# Table: change in volume per atom and distance to the site's neighbours of point defects in crystals that contain mercury

This table covers 9 point defects in crystals that contain mercury. It shows change in volume per atom and distance to the site's neighbours. These were computed with PBE, using Quantum ESPRESSO 7.5.

```
crystal,crystal structure,defect,change in volume (%),mean distance to neighbours (Å)
Zn2HgSeS2,P3m1,25% Al,-0.84,2.44
HgZnTe2,P3m1,25% Ga,2.41,2.83
ZnHg4Se5,R3m,25% Au,-3.54,2.60
CdHgS2,R3m,"I-doped, cell of 28 atoms",3.94,3.06
Cd3HgSeS3,P3m1,"Sb-doped, cell of 32 atoms",2.47,2.68
NaLiHg,P-6m2,"Ag-doped, cell of 36 atoms",-0.23,2.94
ZnHgTeSe,Pmm2,25% I,3.25,3.03
CdHg6Te5Se2,R3m,20% Sb,-0.91,2.84
MgHgSe2,R3m,12.5% As,-0.46,2.60
```

Distance to the site's neighbours and change in volume per atom tend to go together. Where the distance to the site's neighbours is larger, the change in volume per atom is usually larger too. Compare Ag-doped NaLiHg with Sb-doped Cd3HgSeS3. Ag-doped NaLiHg has the larger distance to the site's neighbours: 2.94 Å against 2.68 Å. Its change in volume per atom is smaller, though: -0.23 % against 2.47 %. HgZnTe2 with 25% Ga and CdHg6Te5Se2 with 20% Sb have nearly the same distance to the site's neighbours: 2.83 Å and 2.84 Å. Their change in volume per atom differs clearly: 2.41 % against -0.91 %. Group the crystals. 6 of them contain selenium, with a mean distance to the site's neighbours of 2.70 Å. The others give a mean of 2.94 Å. The largest distance to the site's neighbours in the table belongs to I-doped CdHgS2. The smallest belongs to Zn2HgSeS2 with 25% Al.